The table below lists minimum direct gap and effective electron mass for 11 crystals of three elements, all calculated with MS2 in VASP 6.6.1. The structures used here were relaxed with PBEsol first.

```
crystal	structure	minimum direct gap (eV)	electron mass (mₑ)
Mg4Ta2O9	P-3c1	4.495	1.2
ZrHf3O8	P-42m	4.767	0.9
Si3SnO8	C2	3.924	0.7
Hf3SnO8	P-43m	4.356	0.7
GaCuCl4	Cmmm	0.362	0.5
SnSiO4	P6_3mc	3.375	0.5
SnSiO4	P2	3.112	0.5
HfSi3C4	P-4m2	1.192	0.4
Y5GaN6	P-6m2	1.193	0.4
Si4PbC5	I-4	2.660	0.3
ScInN2	P3m1	1.475	0.2
```

The effective electron mass runs from 0.2 mₑ for ScInN2 up to 1.2 mₑ for Mg4Ta2O9. There is a general tendency for a larger effective electron mass to come with a larger minimum direct gap. GaCuCl4 and Si4PbC5 don't fit this. The effective electron mass of GaCuCl4 is larger (0.5 mₑ vs. 0.3 mₑ), but its minimum direct gap of 0.362 eV is smaller than the 2.660 eV of Si4PbC5.